Formation energy and mean nearest-neighbour distance for a set of crystals of space group C222 that contain germanium

I ran r2SCAN calculations in GPAW 26.7.0 for 14 crystals of space group C222 that contain germanium, and the table below gives the formation energy and mean nearest-neighbour distance that came out of them. The mean atomic mass follows from the formula of each crystal and is not one of the calculated results.

| crystal | mean atomic mass (u) | formation energy (eV/atom) | mean nearest-neighbour distance (Å) |
|---|---|---|---|
| Si2GeO6 | 25 | −2.490 | 1.63 |
| TiGe2O6 | 32 | −2.165 | 1.75 |
| Ti2GeO6 | 29 | −2.672 | 1.77 |
| Si3GeC2 | 30 | 0.206 | 2.01 |
| TiTaSi3Ge | 64 | −0.431 | 2.54 |
| Ti2TaVSi4Ge4 | 61 | −0.356 | 2.55 |
| ZrTi2TaSi4Ge4 | 64 | −0.421 | 2.60 |
| ZrHfTi2Si4Ge4 | 64 | −0.440 | 2.63 |
| Ti2WGe6 | 79 | −0.244 | 2.63 |
| Ta2NbGe6 | 99 | −0.257 | 2.66 |
| TaNb2Ge6 | 89 | −0.302 | 2.66 |
| HfTa2Ge6 | 108 | −0.297 | 2.68 |
| Ge5Pb3 | 123 | 0.293 | 2.75 |
| Sc4GeSnTe8 | 99 | −0.974 | 2.90 |

Of all the crystals in the table, Sc4GeSnTe8 has the largest mean nearest-neighbour distance, at 2.90 Å, while Si2GeO6 has the smallest, at 1.63 Å. The mean atomic mass and the mean nearest-neighbour distance broadly go together here, so that a higher mean atomic mass usually comes with a larger mean nearest-neighbour distance. Not every pair fits, though. HfTa2Ge6 has a mean atomic mass of 108 u and Sc4GeSnTe8 one of 99 u, so HfTa2Ge6 is the one with the higher mean atomic mass, and still its mean nearest-neighbour distance of 2.68 Å is smaller than the 2.90 Å of Sc4GeSnTe8.